UPET 0.3.1 was used with PET-OMAD-S to calculate the density and volume per atom of 17 crystals that contain phosphorus. The table gives the results. The mean atomic mass is not a calculated result. It follows from the formula.

```json
[
  {"crystal": "Ga3As2P (P6_3mc)", "density (g/cm³)": 4.95, "volume per atom (Å³)": 21.807, "mean atomic mass (u)": 65},
  {"crystal": "B5P3N2 (Imm2)", "density (g/cm³)": 3.19, "volume per atom (Å³)": 9.110, "mean atomic mass (u)": 17},
  {"crystal": "Sr4In2PN (Amm2)", "density (g/cm³)": 4.47, "volume per atom (Å³)": 29.041, "mean atomic mass (u)": 78},
  {"crystal": "Al7As5P2 (R3m)", "density (g/cm³)": 3.35, "volume per atom (Å³)": 22.160, "mean atomic mass (u)": 45},
  {"crystal": "Ga5As2P3 (R3m)", "density (g/cm³)": 4.65, "volume per atom (Å³)": 21.113, "mean atomic mass (u)": 59},
  {"crystal": "Ru2P (Pnma)", "density (g/cm³)": 10.04, "volume per atom (Å³)": 12.854, "mean atomic mass (u)": 78},
  {"crystal": "AlSbAsP (P3m1)", "density (g/cm³)": 3.97, "volume per atom (Å³)": 26.605, "mean atomic mass (u)": 64},
  {"crystal": "Al3AsP2 (P-3m1)", "density (g/cm³)": 3.64, "volume per atom (Å³)": 16.580, "mean atomic mass (u)": 36},
  {"crystal": "Al2GaPN2 (P2_1)", "density (g/cm³)": 3.80, "volume per atom (Å³)": 13.301, "mean atomic mass (u)": 30},
  {"crystal": "Al2Ga6AsP7 (P3m1)", "density (g/cm³)": 3.87, "volume per atom (Å³)": 20.506, "mean atomic mass (u)": 48},
  {"crystal": "Zn2CdHgP2Cl2 (Pmm2)", "density (g/cm³)": 4.92, "volume per atom (Å³)": 24.307, "mean atomic mass (u)": 72},
  {"crystal": "Ga2In4As3P3 (P3m1)", "density (g/cm³)": 5.07, "volume per atom (Å³)": 24.995, "mean atomic mass (u)": 76},
  {"crystal": "Zr4P3N (Pm-3m)", "density (g/cm³)": 5.93, "volume per atom (Å³)": 16.504, "mean atomic mass (u)": 59},
  {"crystal": "Al3GaSb2P2 (R3m)", "density (g/cm³)": 3.87, "volume per atom (Å³)": 24.442, "mean atomic mass (u)": 57},
  {"crystal": "LaAlP2 (P3m1)", "density (g/cm³)": 3.52, "volume per atom (Å³)": 26.892, "mean atomic mass (u)": 57},
  {"crystal": "TaAsP (C2/m)", "density (g/cm³)": 9.51, "volume per atom (Å³)": 16.703, "mean atomic mass (u)": 96},
  {"crystal": "Ta2VMoP4 (Pm)", "density (g/cm³)": 8.91, "volume per atom (Å³)": 14.737, "mean atomic mass (u)": 79}
]
```

The volume per atom ranges from 9.110 Å³ for B5P3N2 to 29.041 Å³ for Sr4In2PN. The table shows no clear relation between the volume per atom and the mean atomic mass. Al3AsP2 and TaAsP have nearly the same volume per atom, 16.580 Å³ and 16.703 Å³. Their mean atomic mass differs clearly, 36 u against 96 u.